**Table of crystals of space group P2_1/c that contain hydrogen with lattice parameter c, mean nearest-neighbour distance and minimum direct gap**

We tabulate the lattice parameter c, mean nearest-neighbour distance and minimum direct gap for 7 crystals of space group P2_1/c that contain hydrogen. Every entry was calculated. The method is r2SCAN+rVV10, and the program is VASP.

```
crystal  c (Å)  mean nearest-neighbour distance (Å)  minimum direct gap (eV)
ZnPb2H6   8.02                                 1.82                     1.74
SiHCl2    8.26                                 1.76                     4.98
H2C4SN    6.89                                 1.27                     3.04
SnHCl2    8.81                                 2.02                     3.68
HCCl2     7.23                                 1.43                     5.66
ZnGe2H6   8.08                                 1.64                     3.08
ZnH6C2    7.36                                 1.19                     4.83
```

The lattice parameter c mostly grows with the mean nearest-neighbour distance. A few crystals may break this pattern. Compare ZnPb2H6 with SiHCl2. The mean nearest-neighbour distance is larger for ZnPb2H6, at 1.82 Å against 1.76 Å. The lattice parameter c of ZnPb2H6, 8.02 Å, is nevertheless smaller than that of SiHCl2, 8.26 Å. Split the table by whether the crystals contain carbon. The 3 that do have a mean lattice parameter c of 7.16 Å. The rest have 8.29 Å. The lattice parameter c ranges from 6.89 Å to 8.81 Å. The low end is H2C4SN. The high end is SnHCl2.